Given below are minimum direct gaps of 12 crystals that contain nitrogen, as calculated with WC using FLEUR MaX-R8.1. Structures were relaxed beforehand with r2SCAN, not with the method used here. The mean atomic mass column is fixed by composition and is not a result of the calculations.

```json
[
  {"crystal": "AlIn5N6", "structure": "P31m", "minimum direct gap (eV)": 0.23, "mean atomic mass (u)": 57.1},
  {"crystal": "YSc2GaN4", "structure": "R-3m", "minimum direct gap (eV)": 1.40, "mean atomic mass (u)": 38.1},
  {"crystal": "MgTiN2", "structure": "R-3m", "minimum direct gap (eV)": 1.41, "mean atomic mass (u)": 25.0},
  {"crystal": "Sc2AlN3", "structure": "Immm", "minimum direct gap (eV)": 1.54, "mean atomic mass (u)": 26.5},
  {"crystal": "BN", "structure": "zinc blende", "minimum direct gap (eV)": 8.82, "mean atomic mass (u)": 12.4},
  {"crystal": "Sc4GaN5", "structure": "R-3m", "minimum direct gap (eV)": 1.28, "mean atomic mass (u)": 32.0},
  {"crystal": "YIn4N5", "structure": "I4/m", "minimum direct gap (eV)": 0.74, "mean atomic mass (u)": 61.8},
  {"crystal": "NaTaN2", "structure": "R-3m", "minimum direct gap (eV)": 1.86, "mean atomic mass (u)": 58.0},
  {"crystal": "Sn3N4", "structure": "I-43d", "minimum direct gap (eV)": 0.21, "mean atomic mass (u)": 58.9},
  {"crystal": "Sc4InN5", "structure": "R-3m", "minimum direct gap (eV)": 1.34, "mean atomic mass (u)": 36.5},
  {"crystal": "In3BN4", "structure": "R-3m", "minimum direct gap (eV)": 0.45, "mean atomic mass (u)": 51.4},
  {"crystal": "InBN2", "structure": "P-4m2", "minimum direct gap (eV)": 0.77, "mean atomic mass (u)": 38.4}
]
```

At 8.82 eV, the minimum direct gap of BN is the largest in the table. The smallest is that of Sn3N4, at 0.21 eV. Where the mean atomic mass is higher, the minimum direct gap is usually smaller.

Against this trend, the minimum direct gap of NaTaN2 (1.86 eV) is larger than that of Sc4GaN5 (1.28 eV), even though the mean atomic mass of NaTaN2 (58.0 u) is higher than that of Sc4GaN5 (32.0 u). The 3 crystals that contain boron have a mean minimum direct gap of 3.35 eV, the others a mean of 1.11 eV.